## A look at distance to the site's neighbours, substitution energy and change in volume per atom in iodine-doped crystals

For 13 iodine-doped crystals, the distance to the site's neighbours, substitution energy and change in volume per atom listed here come from calculations with PET-OMat-S, carried out in UPET.

```
crystal     crystal structure                                                              defect  mean distance to neighbours (Å)  substitution energy (eV)  change in volume (%)
Y4Te4SeS                 Imm2                                           I-doped, cell of 30 atoms                             3.32                    -0.060                  0.29
LaSe                rock salt                                           I-doped, cell of 32 atoms                             3.20                     2.001                  1.12
NaSc2AgTe4             P4/mmm                                           I-doped, cell of 32 atoms                             3.15                     0.280                  0.87
Cd5Te2SeS2                R3m                                           I-doped, cell of 30 atoms                             3.13                     0.334                  3.37
Zn3HgTe2S2               P3m1                                           I-doped, cell of 48 atoms                             2.99                     0.241                  1.15
ScSe                   I4/mmm  I-doped, −1.6% biaxial strain in the (001) plane, cell of 32 atoms                             2.95                     2.572                  0.96
MgZnSe2                  P3m1                                           I-doped, cell of 36 atoms                             2.95                     1.446                  2.16
MgCdS2                 P4/mmm                                           I-doped, cell of 32 atoms                             2.94                     1.408                  3.18
LiPSe2                     Cc  I-doped, +2.4% biaxial strain in the (100) plane, cell of 32 atoms                             2.94                     0.610                  0.03
Mg2SeS                  P-4m2                                           I-doped, cell of 32 atoms                             2.90                     1.451                  2.02
Mo3Se4                    R-3                                           I-doped, cell of 28 atoms                             2.81                     0.103                  2.27
NaCrS2                   R-3m                                           I-doped, cell of 28 atoms                             2.79                     1.356                  3.63
GeSe2                   I-42d                                           I-doped, cell of 48 atoms                             2.75                     0.464                  1.46
```

Knowing the substitution energy of a crystal here says little about its distance to the site's neighbours, as the two do not follow each other in any clear way. The substitution energy spans a range from -0.060 eV for I-doped Y4Te4SeS up to 2.572 eV for I-doped ScSe. The 4 crystals in the table that contain tellurium have a mean substitution energy of 0.199 eV, compared with 1.268 eV for the rest.

Each defect is neutral, and its energy is given for atoms traded with the pure elements.